**Calculated shear modulus and volume per atom for crystals of space group Cm that contain phosphorus**

This table holds calculated shear modulus and volume per atom for 15 crystals of space group Cm that contain phosphorus. The method was PET-OMAD-S, and the program was UPET. Unlike the other columns, mean atomic mass is taken from the formula, not calculated.

| crystal | shear modulus (GPa) | volume per atom (Å³) | mean atomic mass (u) |
|---|---|---|---|
| Mg2Be4PN3 | 82.5 | 9.513 | 15.8 |
| ScAl2B5P8 | 59.2 | 14.554 | 25.0 |
| Al5InP6 | 38.9 | 21.212 | 36.3 |
| Ga4B3P7 | 71.5 | 15.938 | 37.7 |
| Al2Ga3As3P2 | 39.0 | 21.746 | 55.0 |
| Nb4AsP3 | 88.6 | 15.986 | 67.4 |
| AlGa2In3As3P3 | 30.5 | 24.074 | 69.0 |
| TaNbMo4P6 | 109.3 | 14.528 | 70.3 |
| Ga3SbAsP | 37.6 | 23.477 | 72.8 |
| In5AsP2N2 | 34.5 | 21.367 | 73.9 |
| In5AsP4 | 30.3 | 25.944 | 77.3 |
| Ga5In2Sb5P2 | 26.2 | 27.289 | 89.2 |
| Ba3Pd6SbAs2P3 | 28.2 | 21.193 | 94.3 |
| TaW2MoP4 | 116.8 | 14.478 | 96.1 |
| TaReWP3 | 112.8 | 14.454 | 107.3 |

As a rule, though not in every case, the crystals with a higher shear modulus have a smaller volume per atom. The tendency fails for Ga3SbAsP and Ba3Pd6SbAs2P3: shear modulus 37.6 GPa against 28.2 GPa, volume per atom 23.477 Å³ against 21.193 Å³. The crystal with the higher shear modulus, Ga3SbAsP, has the larger volume per atom. For the 3 crystals that contain tantalum, the shear modulus averages 113.0 GPa. The remaining crystals average 47.2 GPa.